**A table of films with (10-10) faces: mean nearest-neighbour distance and surface energy**

What follows is a set of 6 films with (10-10) faces, with the mean nearest-neighbour distance and surface energy of each worked out by calculation with PET-OMat-S in UPET 0.3.1.

| crystal | crystal structure | film | mean nearest-neighbour distance (Å) | surface energy (J/m²) |
|---|---|---|---|---|
| TiNbAlC(10-10) | P-3m1 | 13.3 Å | 2.2969 | 2.564 |
| CoPt(10-10) | R-3m | 5.4 Å | 2.5005 | 2.132 |
| CoRh(10-10) | NiAs type | 4.5 Å | 2.4690 | 1.983 |
| CoAg(10-10) | R-3m | 5.5 Å | 2.4807 | 1.056 |
| AlP(10-10) | NiAs type | 12.4 Å | 2.4891 | 0.895 |
| CaGa2(10-10) | P6_3/mmc | 3.9 Å | 2.7208 | 0.877 |

- The surface energy spans the range from 0.877 J/m² for CaGa2(10-10) to 2.564 J/m² for TiNbAlC(10-10).
- On the whole, crystals with a higher surface energy have a smaller mean nearest-neighbour distance, though the rule is not strict.
- The comparison of CoPt(10-10) with CoAg(10-10) goes against the trend. With 2.132 J/m² to 1.056 J/m², CoPt(10-10) has the higher surface energy, but with 2.5005 Å to 2.4807 Å, its mean nearest-neighbour distance is the larger of the two.